**Distance to the site's neighbours and density of states near the Fermi level for a set of point defects in crystals that contain silicon**

The table lists distance to the site's neighbours and density of states near the Fermi level for 10 point defects in crystals that contain silicon. All values were obtained from PBE calculations in VASP.

```
crystal   crystal structure                                           defect  mean distance to neighbours (Å)  DOS within 0.4 eV of the Fermi level (states/eV per atom)
NiPtSi2              Pmn2_1  25% Pd, −3.6% biaxial strain in the (010) plane                            2.650                                                       0.28
CoNi3Si8              Pm-3m                       Ga-doped, cell of 24 atoms                            2.400                                                       0.21
HfTiSi4                F222                        W-doped, cell of 36 atoms                            2.746                                                       0.31
Co2NiSi6              P-3m1                                         4.17% In                            2.485                                                       0.27
Ni4SiGe3                 Pm                                         16.7% Al                            2.455                                                       0.31
LaRu3Si2             P6/mmm                                         16.7% Ga                            2.598                                                       0.84
CoNi2Si6              P-3m1                                           25% Cu                            2.412                                                       0.25
SrAuSi3                I4mm                       Zn-doped, cell of 25 atoms                            2.544                                                       0.27
SiGe2Sn                  Pm                        C-doped, cell of 24 atoms                            2.214                                                       0.09
LaIrSi3                I4mm                                         16.7% Al                            2.641                                                       0.33
```

Densities of states near the Fermi level range from 0.09 states/eV per atom for C-doped SiGe2Sn to 0.84 states/eV per atom for LaRu3Si2 with 16.7% Ga. The data show a tendency for distance to the site's neighbours to be larger where density of states near the Fermi level is higher. An exception is LaRu3Si2 with 16.7% Ga, whose density of states near the Fermi level of 0.84 states/eV per atom exceeds that of W-doped HfTiSi4 (0.31 states/eV per atom), yet whose distance to the site's neighbours (2.598 Å) is smaller than that of W-doped HfTiSi4 (2.746 Å).